We ran MACE-MPA-0 calculations in MACE on 15 crystals that contain nitrogen and collected their density and mean nearest-neighbour distance in the table below. We list the mean atomic mass for reference only, since it comes from the formula and not from the calculations.

| crystal | structure | mean atomic mass (u) | density (g/cm³) | mean nearest-neighbour distance (Å) |
|---|---|---|---|---|
| ZrHfCN | P2_1/m | 74 | 10.0 | 2.2903 |
| NaAu2N | P4/mmm | 108 | 8.1 | 2.1992 |
| Li5NCl2 | R-3m | 15 | 1.8 | 2.1911 |
| Al2GaInP3N | Pm | 43 | 3.7 | 2.1878 |
| Ta3Mo3N4 | P4mm | 89 | 12.5 | 2.1807 |
| WMo2N3 | Cmc2_1 | 70 | 11.6 | 2.1658 |
| Hf3Cr2N5 | R-3m | 71 | 11.4 | 2.1541 |
| HfCrCN | Cm | 64 | 10.6 | 2.1128 |
| TaRuCN | P3m1 | 77 | 11.5 | 2.0892 |
| Ge3P2N2 | Pm | 44 | 4.4 | 2.0478 |
| Ti2AlN3 | P6_3mc | 27 | 4.0 | 1.9376 |
| Li2FeOsN6 | R-3 | 34 | 5.8 | 1.9203 |
| Zn3WN4 | Pmc2_1 | 55 | 7.0 | 1.8948 |
| B4As2PN | R3m | 30 | 4.3 | 1.8759 |
| AlBSbN | P3m1 | 43 | 4.9 | 1.8369 |

Crystals with a higher mean atomic mass tend to have a higher density as well, though this is a tendency and not a strict rule. Take NaAu2N (mean atomic mass 108 u, density 8.1 g/cm³) and WMo2N3 (mean atomic mass 70 u, density 11.6 g/cm³). The first has the higher mean atomic mass, but its density is lower, which goes against the trend.

It may look odd that NaAu2N is less dense than WMo2N3 while its atoms are heavier. The explanation is the volume per atom: 22.043 Å³ for NaAu2N against 9.932 Å³ for WMo2N3. Since density is mean atomic mass over volume per atom, the extra room more than makes up for the heavier atoms. Split the table in two: the 3 crystals that contain phosphorus average 4.1 g/cm³ in density, and the rest average 8.3 g/cm³.